**Table of defect formation energy and gap between filled and empty levels for tellurium vacancies in crystals that contain tellurium**

Calculations with PBEsol, performed in VASP 6.6.1, provide the defect formation energy and gap between filled and empty levels of 14 tellurium vacancies in crystals that contain tellurium, which are shown in the table.

```
crystal	crystal structure	defect	defect formation energy (eV)	gap between filled and empty levels (eV)
GeSnSb2Te5	Cm	Te vacancy (site 4 of 5), cell of 35 atoms	1.56	0.000
SrBi2Te4	–	Te vacancy (6-fold site), sheet, cell of 27 atoms	2.48	0.030
Sb4AsTe4Br	–	Te vacancy (site 1 of 4), sheet, cell of 19 atoms	1.26	0.230
Zn2TeSe	P3m1	Te vacancy, cell of 35 atoms	2.60	0.797
Ge3TeSeS	P3m1	Te vacancy, cell of 23 atoms	1.87	0.334
Ge2TeS	Cm	Te vacancy (site 2 of 2), cell of 31 atoms	1.63	0.000
BaSrGa4Te8	C2	Te vacancy (site 2 of 4), cell of 27 atoms	1.77	0.364
CaMg5Te6	Cm	Te vacancy (site 2 of 6), cell of 23 atoms	3.27	0.907
MgCdTe2	R3m	Te vacancy (next to 1 Cd and 3 Mg), cell of 27 atoms	2.97	1.564
Zn2CdHg2Te5	Imm2	Te vacancy (next to 4 Zn), cell of 29 atoms	3.06	0.606
Zn4Cd2Te3Se3	P3m1	Te vacancy (site 1 of 3), cell of 35 atoms	3.12	0.478
HgCdTe2	Cm	Te vacancy (site 5 of 6), cell of 35 atoms	1.71	0.332
ScInSb2Te6	–	Te vacancy (site 6 of 6), sheet, cell of 19 atoms	1.20	0.000
TeO2	P4_32_12	Te vacancy, cell of 23 atoms	2.01	1.007
```

- Of all the entries, the Te vacancy in ScInSb2Te6 shows the lowest defect formation energy and the Te vacancy in CaMg5Te6 the highest, with values of 1.20 eV and 3.27 eV respectively.
- The gap between filled and empty levels and the defect formation energy tend to rise together: most crystals with a larger gap between filled and empty levels also have a higher defect formation energy.
- The comparison of the Te vacancy in TeO2 with the Te vacancy in Zn4Cd2Te3Se3 runs against this pattern. Although the Te vacancy in TeO2 has a larger gap between filled and empty levels (1.007 eV versus 0.478 eV), its defect formation energy of 2.01 eV is lower than that of the Te vacancy in Zn4Cd2Te3Se3 (3.12 eV).
- Averaged over the 3 crystals that contain antimony, the defect formation energy is 1.34 eV. For the remaining crystals the mean is 2.41 eV.